Results for crystals of three elements: elastic constant C12 and elastic constant C13

Here are the elastic constant C12 and elastic constant C13 of 13 crystals of three elements. None of these values is taken from experiment: each comes from my own PET-OMat-S calculation in UPET.

| crystal | structure | C12 (GPa) | C13 (GPa) |
|---|---|---|---|
| Ba3Te2Se | P-6m2 | 20.49 | 17.33 |
| Li4NCl | R-3m | 24.26 | 14.31 |
| In3SbAs2 | P3m1 | 28.16 | 24.69 |
| Mg10ZnPb | P-62m | 28.44 | 23.68 |
| HfSiGe2 | P3m1 | 34.41 | 47.15 |
| GaAuS2 | R-3m | 36.01 | 44.92 |
| B2TeS2 | I4_1md | 36.13 | 30.15 |
| SiGe3C | R3m | 43.63 | 41.66 |
| Hf2Cr3N5 | I4/mmm | 118.92 | 100.24 |
| WSiGe | P4/nmm | 135.78 | 87.88 |
| Al6InN7 | R-3m | 158.10 | 78.01 |
| Ta3Nb2C5 | R-3m | 178.30 | 215.28 |
| PdPtP | P-62m | 192.20 | 123.61 |

I find the highest elastic constant C12 for PdPtP (192.20 GPa) and the lowest for Ba3Te2Se (20.49 GPa). In most cases, the crystal with the higher elastic constant C13 also has the higher elastic constant C12. One counterexample is HfSiGe2 compared with B2TeS2. Its elastic constant C13 is higher (47.15 GPa versus 30.15 GPa), while its elastic constant C12 is lower (34.41 GPa versus 36.13 GPa). A further exception is Hf2Cr3N5 against Al6InN7: Hf2Cr3N5 has the higher elastic constant C13 (100.24 GPa versus 78.01 GPa), but its elastic constant C12 is lower, at 118.92 GPa compared with 158.10 GPa.